Computed maximum shift of a host atom and defect formation energy for point defects in crystals that contain carbon

This table lists 10 point defects in crystals that contain carbon with their maximum shift of a host atom and defect formation energy. All values were calculated with PET-MAD-S 1.6 in UPET.

\begin{tabular}{lrrrr}
\hline
crystal & crystal structure & defect & max. shift of a host atom (Å) & defect formation energy (eV) \\
\hline
Ge7C & P-3m1 & Ge interstitial, cell of 49 atoms & 2.024 & -0.138 \\
SiC & P6\_3mc & F interstitial, cell of 49 atoms & 0.084 & 1.133 \\
Nb2CN & R-3m & Nb vacancy, cell of 27 atoms & 0.140 & 2.447 \\
ZrTa2C3 & P-3m1 & C vacancy (site 3 of 4), cell of 35 atoms & 0.095 & 1.432 \\
Si4Ge3C & Amm2 & C-on-Si antisite (next to 4 Ge), cell of 32 atoms & 0.281 & 1.219 \\
BAsC2 & Pmm2 & H interstitial, +1\% biaxial strain in the (100) plane, cell of 33 atoms & 0.532 & 0.264 \\
Zr2CS & P6\_3/mmc & S vacancy, cell of 31 atoms & 0.038 & 4.373 \\
SiC2 & P3m1 & C vacancy (site 1 of 4), −1.2\% biaxial strain in the (0001) plane, cell of 23 atoms & 0.269 & 2.223 \\
Ti2CN & R-3m & Ti vacancy, cell of 27 atoms & 0.098 & 6.303 \\
Zr5C3N2 & R-3m & N vacancy, cell of 39 atoms & 0.056 & 3.522 \\
\hline
\end{tabular}

The largest maximum shift of a host atom in the table belongs to the Ge interstitial in Ge7C, at 2.024 Å, and the smallest to the S vacancy in Zr2CS, at 0.038 Å. Crystals with a larger maximum shift of a host atom mostly have a lower defect formation energy, though not every pair follows this. Against this tendency, the Nb vacancy in Nb2CN has a larger maximum shift of a host atom than the F interstitial in SiC (0.140 Å against 0.084 Å) but a higher defect formation energy (2.447 eV against 1.133 eV).

For the defects, which are all neutral, energies are given relative to the pure elements as the source and sink of atoms.